# Table of maximum atomic spin moment and density for crystals of space group I4/m

Below are calculated values of maximum atomic spin moment and density for 16 crystals of space group I4/m. The calculations used r2SCAN in the unnamed plane-wave code. Unlike the other columns, the mean atomic mass follows directly from the formula.

```
crystal	mean atomic mass (u)	max. spin moment of an atom (μB)	density (g/cm³)
CrPt4	166.5	3.221	18.41
CrPd4	95.5	3.494	10.69
Co4W	83.9	1.484	12.05
TaFePb2O6	74.7	4.088	9.72
Sr2MgReS6	57.8	0.760	4.43
Sr2NiWO6	51.4	1.671	6.99
Sr2RuSnO6	49.1	1.126	6.37
La2ScTiO6	46.7	0.508	6.10
Sr2ZrRuO6	46.4	1.268	5.92
Sr2NiTeO6	45.8	1.668	6.14
Sr2NiMoO6	42.6	1.658	5.84
Sr2TiRuO6	42.0	1.123	5.82
Sr2LiRuO6	37.9	0.615	5.29
Ca2TiRuO6	32.5	1.118	4.78
Ca2LiRuO6	28.4	0.627	4.30
Mg4CuO5	24.1	0.651	4.30
```

The maximum atomic spin moment ranges from 0.508 μB for La2ScTiO6 to 4.088 μB for TaFePb2O6. Crystals with a larger maximum atomic spin moment mostly have a higher density as well. The tendency has exceptions. Ca2TiRuO6 has a larger maximum atomic spin moment than La2ScTiO6, at 1.118 μB against 0.508 μB. Yet its density is lower, at 4.78 g/cm³ against 6.10 g/cm³.